Mean nearest-neighbour distance, effective electron mass and effective hole mass across single layers that contain tellurium

The numbers below are calculated, not measured. They give mean nearest-neighbour distance, effective electron mass and effective hole mass for 8 single layers that contain tellurium, from PBEsol runs in VASP.

\begin{tabular}{lrrr}
\hline
crystal & mean nearest-neighbour distance (Å) & electron mass (mₑ) & hole mass (mₑ) \\
\hline
GeSnBi4Te8 & 3.0250 & 0.097 & 0.56 \\
YTeI & 3.0190 & 0.615 & 0.50 \\
PbTe & 2.9911 & 0.122 & 0.43 \\
GaIn3Te2Se2 & 2.6346 & 0.183 & 0.24 \\
Mo2TeSe3 & 2.5476 & 0.635 & 0.70 \\
Hg6TeSe2S3 & 2.5391 & 0.212 & 0.25 \\
CrSiTe3 & 2.5185 & 0.674 & 0.26 \\
Mo2TeSe2S & 2.4842 & 1.054 & 0.68 \\
\hline
\end{tabular}

For mean nearest-neighbour distance, GeSnBi4Te8 is at the top with 3.0250 Å. Mo2TeSe2S is at the bottom with 2.4842 Å. Crystals with a larger effective electron mass mostly have a smaller mean nearest-neighbour distance. It's a tendency, not a rule. Compare YTeI with GaIn3Te2Se2. YTeI has a larger effective electron mass (0.615 mₑ against 0.183 mₑ). Its mean nearest-neighbour distance, though, is larger: 3.0190 Å against 2.6346 Å.